Listed below are 8 films with (10-10) faces that contain carbon together with their density of states near the Fermi level, mean nearest-neighbour distance and work function, as calculated with PBE using GPAW 26.7.0.

| crystal | crystal structure | film | DOS within 0.2 eV of the Fermi level (states/eV per atom) | mean nearest-neighbour distance (Å) | work function (eV) |
|---|---|---|---|---|---|
| Nb2C(10-10) | CdI2 type | 8.1 Å | 0.88 | 2.148 | 3.282 |
| Ta2Nb4C3(10-10) | – | 8 Å, Ta at the surface | 0.96 | 2.149 | 3.678 |
| TaVC2(10-10) | R-3m | 3.6 Å | 0.61 | 2.044 | 3.941 |
| Ta2VC3(10-10) | P-3m1 | 10.8 Å | 0.39 | 2.071 | 4.176 |
| RbC8(10-10) | P6/mmm | 17.2 Å | 0.37 | 1.615 | 2.818 |
| NbC(10-10) | P6_3/mmc | 12.8 Å | 0.49 | 2.117 | 3.840 |
| HfTa2C3(10-10) | P-3m1 | 8.3 Å | 0.35 | 2.096 | 4.482 |
| Nb4W2C3(10-10) | – | 8 Å, W at the surface | 0.75 | 2.131 | 4.057 |

The highest density of states near the Fermi level in the table belongs to Ta2Nb4C3(10-10) (0.96 states/eV per atom), the lowest to HfTa2C3(10-10) (0.35 states/eV per atom). A crystal with a larger mean nearest-neighbour distance usually also has a higher density of states near the Fermi level, with some exceptions. One counterexample is HfTa2C3(10-10), whose mean nearest-neighbour distance of 2.096 Å is larger than that of TaVC2(10-10) (2.044 Å). Its density of states near the Fermi level of 0.35 states/eV per atom is nevertheless lower than the 0.61 states/eV per atom found for TaVC2(10-10). With a mean nearest-neighbour distance of 2.117 Å for NbC(10-10) and 2.131 Å for Nb4W2C3(10-10), the two crystals are almost equal in this respect. Their density of states near the Fermi level, however, is 0.49 states/eV per atom and 0.75 states/eV per atom. The mean density of states near the Fermi level is 0.77 states/eV per atom among the 4 crystals that contain niobium and 0.43 states/eV per atom among the others.